Films with (010) faces: band gap, ionisation energy and electron affinity

Listed here are 7 films with (010) faces and their band gap, ionisation energy and electron affinity, each value calculated by GPAW 26.7.0 with PBEsol. Relaxation of the structures was done earlier, with r2SCAN.

| crystal | crystal structure | film | band gap (eV) | ionisation energy (eV) | electron affinity (eV) |
|---|---|---|---|---|---|
| Ga6As5P(010) | Cm | 6.0 Å | 0.32 | 5.10 | 4.78 |
| Si2GeN4(010) | P2_1/m | 5.9 Å | 1.61 | 6.00 | 4.38 |
| Zn2BeTeS2(010) | Imm2 | 5.9 Å | 1.10 | 4.94 | 3.83 |
| Cd3SeS2(010) | Imm2 | 6.3 Å | 1.53 | 5.72 | 4.19 |
| AlIn2Sb3(010) | Imm2 | 13.6 Å | 0.80 | 4.50 | 3.70 |
| PbSnS2(010) | Amm2 | 10.3 Å | 0.88 | 4.81 | 3.93 |
| Al2GaAsP2(010) | Imm2 | 7.8 Å | 1.19 | 5.38 | 4.19 |

The highest ionisation energy belongs to Si2GeN4(010) (6.00 eV), the lowest ionisation energy to AlIn2Sb3(010) (4.50 eV). On the whole, ionisation energy follows band gap: the larger the band gap, the higher the ionisation energy, with exceptions. One exception: the band gap of PbSnS2(010) is larger than that of Ga6As5P(010), 0.88 eV against 0.32 eV, yet its ionisation energy, 4.81 eV, is lower than 5.10 eV.